Listed below are 14 films with (11-20) faces together with their mean nearest-neighbour distance, ionisation energy and minimum direct gap. Each value comes from a calculation with PBE in Quantum ESPRESSO.

```
crystal	crystal structure	film	mean nearest-neighbour distance (Å)	ionisation energy (eV)	minimum direct gap (eV)
K2PdC2(11-20)	P-3m1	10.4 Å	2.046	2.628	1.161
Ca2PI(11-20)	R-3m	8.6 Å	2.877	3.890	1.494
BaHfBiSb(11-20)	R3m	4.4 Å	3.011	3.988	0.801
ScAlInN3(11-20)	P3m1	7.9 Å	2.072	4.079	0.330
Ga2BiSb(11-20)	R3m	4.5 Å	2.682	4.588	1.151
GaInAsP(11-20)	R3m	10.3 Å	2.487	5.020	0.936
AlIn4P5(11-20)	R3m	6.2 Å	2.497	5.343	0.852
Al2In2AsP3(11-20)	–	8 Å, As at the surface	2.415	5.385	1.692
Ga4InAs2P3(11-20)	R3m	4.0 Å	2.369	5.443	1.895
Ga3AsPN(11-20)	P3m1	3.7 Å	2.122	5.626	2.258
CsK3Cl4(11-20)	R-3m	11.6 Å	3.154	5.655	4.237
Cd2SeS(11-20)	P3m1	4.3 Å	2.516	6.014	2.208
ZnS(11-20)	R3m	3.8 Å	2.267	6.220	2.963
LiTaO3(11-20)	R3c	7.8 Å	1.913	6.997	3.102
```

Of the crystals in the table, CsK3Cl4(11-20) has the largest mean nearest-neighbour distance, at 3.154 Å, and LiTaO3(11-20) has the smallest, at 1.913 Å. No consistent pattern links the mean nearest-neighbour distance to the ionisation energy here.